This screening covers 9 films that contain bromine. For each crystal, the mean nearest-neighbour distance, band gap and surface energy were computed at the PBEsol level using VASP.

\begin{tabular}{lrrrrr}
\hline
crystal & crystal structure & film & mean nearest-neighbour distance (Å) & band gap (eV) & surface energy (J/m²) \\
\hline
Ca2SbBr(11-20) & P-6m2 & 5.3 Å & 2.977 & 1.48 & 0.3 \\
Cs2ScCoBr6(10-10) & P-3m1 & 13.1 Å & 2.806 & 0.90 & 0.1 \\
RbInBr4(010) & P2\_1/c & 10.8 Å & 2.688 & 2.30 & 0.0 \\
InBr(010) & Cmcm & 12.1 Å & 2.978 & 1.06 & 0.1 \\
Cu2AsBr(11-20) & P3m1 & 5.3 Å & 2.327 & 0.31 & 0.1 \\
Cu2SeBr(11-20) & R3m & 3.9 Å & 2.286 & 0.00 & 0.3 \\
Ti2SnBrN3(110) & P4/mmm & 6.5 Å & 2.156 & 0.00 & 0.3 \\
CsBr(110) & CsCl type & 9.0 Å & 3.643 & 3.86 & 0.2 \\
RbBr(110) & rock salt & 14.5 Å & 3.359 & 3.79 & 0.2 \\
\hline
\end{tabular}

Crystals with a larger band gap tend to have a larger mean nearest-neighbour distance. The trend is not strict. An example against the trend is RbInBr4(010). Its band gap of 2.30 eV exceeds the 1.06 eV of InBr(010). Its mean nearest-neighbour distance of 2.688 Å is nonetheless smaller than that of InBr(010), which is 2.978 Å.